## Results for crystals of space group Pmn2_1 that contain nitrogen: lattice parameter c, mean nearest-neighbour distance and band gap

Each of the 14 crystals of space group Pmn2_1 that contain nitrogen below was calculated with PBEsol in VASP 6.6.1, and the table gives the resulting lattice parameter c, mean nearest-neighbour distance and band gap.

<table>
<tr><th>crystal</th><th>c (Å)</th><th>mean nearest-neighbour distance (Å)</th><th>band gap (eV)</th></tr>
<tr><td>Cd3WN4</td><td>5.76</td><td>2.0121</td><td>1.18</td></tr>
<tr><td>TiWN</td><td>4.68</td><td>2.0591</td><td>0.00</td></tr>
<tr><td>HfTi3N2</td><td>5.01</td><td>2.0883</td><td>0.00</td></tr>
<tr><td>ScBN2</td><td>4.38</td><td>1.6511</td><td>0.71</td></tr>
<tr><td>GaBPN</td><td>5.27</td><td>1.7649</td><td>0.87</td></tr>
<tr><td>GaBAsN</td><td>5.42</td><td>1.7894</td><td>0.26</td></tr>
<tr><td>GaBSbN</td><td>5.70</td><td>1.8428</td><td>0.00</td></tr>
<tr><td>HfMoN</td><td>4.87</td><td>2.1242</td><td>0.00</td></tr>
<tr><td>GaAl3N4</td><td>5.04</td><td>1.8964</td><td>3.34</td></tr>
<tr><td>GaInN2</td><td>5.41</td><td>1.9895</td><td>0.42</td></tr>
<tr><td>HfAlN</td><td>4.96</td><td>2.0743</td><td>0.00</td></tr>
<tr><td>Zn3TeN4</td><td>5.37</td><td>1.9824</td><td>0.37</td></tr>
<tr><td>ZrTiN</td><td>5.14</td><td>2.1312</td><td>0.00</td></tr>
<tr><td>SiCN2</td><td>6.15</td><td>1.5326</td><td>1.36</td></tr>
</table>

For GaBPN 0.87 eV, GaBAsN 0.26 eV, GaBSbN 0.00 eV, where one element moves down its group, the band gap goes down at each step. Sorting by mean nearest-neighbour distance roughly sorts by band gap as well, but in the opposite direction. Cd3WN4 and GaBAsN go the other way. Although the mean nearest-neighbour distance of Cd3WN4 is larger (2.0121 Å versus 1.7894 Å), its band gap of 1.18 eV is larger than the 0.26 eV found for GaBAsN.

Measured band gaps are usually larger than those calculated with PBEsol.